Runs with RPBE in SIESTA 5.4.2 give the electron affinity, band gap and ionisation energy of 12 films with (010) faces shown below. The crystal structures come from an earlier relaxation with PBEsol.

| crystal | crystal structure | film | electron affinity (eV) | band gap (eV) | ionisation energy (eV) |
|---|---|---|---|---|---|
| GeSn2N4(010) | P2_1/m | 8.3 Å | 5.2 | 0.2 | 5.4 |
| NbVO5(010) | Cm | 7.4 Å | 4.7 | 1.9 | 6.6 |
| Si2GeC(010) | Cm | 6.8 Å | 4.5 | 0.3 | 4.8 |
| AlInO3(010) | Cc | 12.1 Å | 4.1 | 2.2 | 6.4 |
| ZnGeN2(010) | P2_1/c | 6.4 Å | 3.9 | 1.7 | 5.6 |
| HfSnO4(010) | P2_1/m | 5.2 Å | 3.8 | 1.9 | 5.7 |
| AgPS3(010) | C2/m | 6.7 Å | 3.5 | 1.9 | 5.5 |
| TiO2(010) | P2_1/c | 7.3 Å | 3.4 | 1.9 | 5.3 |
| Sc2AlN3(010) | C2/c | 9.3 Å | 2.9 | 0.8 | 3.7 |
| PbSO3(010) | P2_1/m | 5.3 Å | 2.5 | 3.4 | 5.9 |
| ScInN2(010) | Pna2_1 | 10.6 Å | 2.3 | 1.8 | 4.1 |
| YScN2(010) | C2/m | 5.0 Å | 2.2 | 0.2 | 2.4 |

Of all entries, NbVO5(010) has the highest ionisation energy, 6.6 eV, and YScN2(010) the lowest, 2.4 eV. A larger band gap mostly goes with a higher ionisation energy. Not every pair follows the rule. The band gap of TiO2(010) is larger than that of ZnGeN2(010), 1.9 eV against 1.7 eV, yet its ionisation energy, 5.3 eV, is lower than that of ZnGeN2(010), 5.6 eV.